**A table of maximum shift of a host atom and defect formation energy for point defects in crystals that contain zirconium**

We calculated the maximum shift of a host atom and defect formation energy for 8 point defects in crystals that contain zirconium, using PBE+D3(BJ) in the unnamed code, and collected the results in the table that follows.

<table>
<tr><th>crystal</th><th>crystal structure</th><th>defect</th><th>max. shift of a host atom (Å)</th><th>defect formation energy (eV)</th></tr>
<tr><td>ZrHf2S6</td><td>C2/m</td><td>Hf vacancy, cell of 26 atoms</td><td>0.899</td><td>7.2</td></tr>
<tr><td>ZrTi2Se5S</td><td>P3m1</td><td>Se interstitial, cell of 37 atoms</td><td>0.317</td><td>2.1</td></tr>
<tr><td>Zr2Hf3Se10</td><td>P-3m1</td><td>H interstitial, cell of 46 atoms</td><td>0.147</td><td>1.0</td></tr>
<tr><td>ZrTiS4</td><td>P-3m1</td><td>Ti vacancy, cell of 23 atoms</td><td>0.100</td><td>7.6</td></tr>
<tr><td>ZrSeS</td><td>P3m1</td><td>S vacancy (site 1 of 3), cell of 35 atoms</td><td>0.071</td><td>3.9</td></tr>
<tr><td>Zr3Se4S2</td><td>P-3m1</td><td>Se-on-S antisite, cell of 36 atoms</td><td>0.041</td><td>0.5</td></tr>
<tr><td>Zr2SeS3</td><td>P3m1</td><td>Se-on-S antisite (site 3 of 3), cell of 54 atoms</td><td>0.034</td><td>0.5</td></tr>
<tr><td>ZrHf2Se6</td><td>C2/m</td><td>Zr-on-Hf antisite, cell of 27 atoms</td><td>0.016</td><td>0.0</td></tr>
</table>

The Ti vacancy in ZrTiS4 comes out with the highest defect formation energy in the table, 7.6 eV, while the Zr-on-Hf antisite in ZrHf2Se6 has the lowest, 0.0 eV. Looking across the table, a higher defect formation energy tends to come with a larger maximum shift of a host atom. The tendency does not hold for every pair. The Ti vacancy in ZrTiS4 has the higher defect formation energy (7.6 eV against 2.1 eV for the Se interstitial in ZrTi2Se5S), yet its maximum shift of a host atom of 0.100 Å is smaller than that of the Se interstitial in ZrTi2Se5S, at 0.317 Å.

The defects here are neutral, and their energies are for atoms exchanged with the pure elements.